**Computed density, formation energy and longitudinal speed of sound for a set of crystals of space group C2 that contain germanium**

The table below gives the density, formation energy and longitudinal speed of sound of 8 crystals of space group C2 that contain germanium, as calculated with PET-OMAD-S in UPET 0.3.1.

```
crystal,density (g/cm³),formation energy (eV/atom),longitudinal speed of sound (km/s)
Si8GeSn3,3.9,0.1065,5.5
Si5Ge6Pb,4.8,0.0857,4.9
Mg2Ge2SbAs2P,4.1,-0.1899,4.5
Ta2SiGe3,10.9,-0.3629,5.3
TiMoSi2Ge2,6.7,-0.4686,6.6
TiTaSi2Ge2,8.0,-0.5108,6.0
Zn2Cu4SiGeS8,4.3,-0.5466,5.5
TiNbSi3Ge,5.7,-0.6117,7.2
```

The longitudinal speed of sound ranges from 4.5 km/s for Mg2Ge2SbAs2P to 7.2 km/s for TiNbSi3Ge. Crystals with a higher longitudinal speed of sound tend, on the whole, to have a lower formation energy. Compare Si8GeSn3 and Mg2Ge2SbAs2P: the longitudinal speed of sound is higher for Si8GeSn3 (5.5 km/s against 4.5 km/s), whereas the formation energy of Si8GeSn3 is higher (0.1065 eV/atom against -0.1899 eV/atom). This does not follow the tendency. Of the crystals listed, 3 contain titanium. Their mean longitudinal speed of sound is 6.6 km/s, compared with 5.1 km/s for the others.